## Crystals of space group Fm-3m: formation energy, effective electron mass and volume per atom

Here we compare 19 crystals of space group Fm-3m by their formation energy, effective electron mass and volume per atom. All values come from calculations with r2SCAN in VASP.

| crystal | formation energy (eV/atom) | electron mass (mₑ) | volume per atom (Å³) |
|---|---|---|---|
| ZnWPb2O6 | -1.795 | 1.4 | 12.848 |
| Sr3WO6 | -2.874 | 0.8 | 15.460 |
| Ba3WO6 | -2.868 | 0.7 | 17.385 |
| Ca2ZrTiO6 | -3.436 | 0.6 | 12.652 |
| SrCaTi2O6 | -3.459 | 0.6 | 11.742 |
| K3MoI6 | -1.221 | 0.6 | 45.305 |
| Na3GaF6 | -2.952 | 0.6 | 12.924 |
| K2SiF6 | -3.415 | 0.6 | 14.312 |
| SrCaZr2O6 | -3.524 | 0.5 | 14.118 |
| Ba2ZrHfO6 | -3.704 | 0.5 | 14.658 |
| Sr2HfGeO6 | -3.152 | 0.4 | 12.291 |
| Li8I7Cl | -1.547 | 0.4 | 25.776 |
| Ba3WS6 | -1.482 | 0.4 | 29.048 |
| Cs2AgSbCl6 | -1.512 | 0.4 | 30.575 |
| K2GeBr6 | -1.337 | 0.3 | 31.279 |
| Rb2AgSbBr6 | -1.302 | 0.3 | 34.797 |
| Na2AgSbBr6 | -1.036 | 0.3 | 34.051 |
| HgPb2TeO6 | -1.002 | 0.3 | 14.483 |
| NaLaSn2O6 | -2.289 | 0.2 | 13.107 |

When we move to crystals whose formation energy is higher, the volume per atom mostly becomes larger too. The tendency does not hold for ZnWPb2O6 and Ba2ZrHfO6. Although ZnWPb2O6 has a higher formation energy (-1.795 eV/atom against -3.704 eV/atom), its volume per atom is smaller than that of Ba2ZrHfO6 (12.848 Å³ against 14.658 Å³). The mean volume per atom is 33.376 Å³ among the 3 crystals that contain bromine, compared with 18.543 Å³ among the others. The smallest volume per atom belongs to SrCaTi2O6 (11.742 Å³), the largest volume per atom to K3MoI6 (45.305 Å³).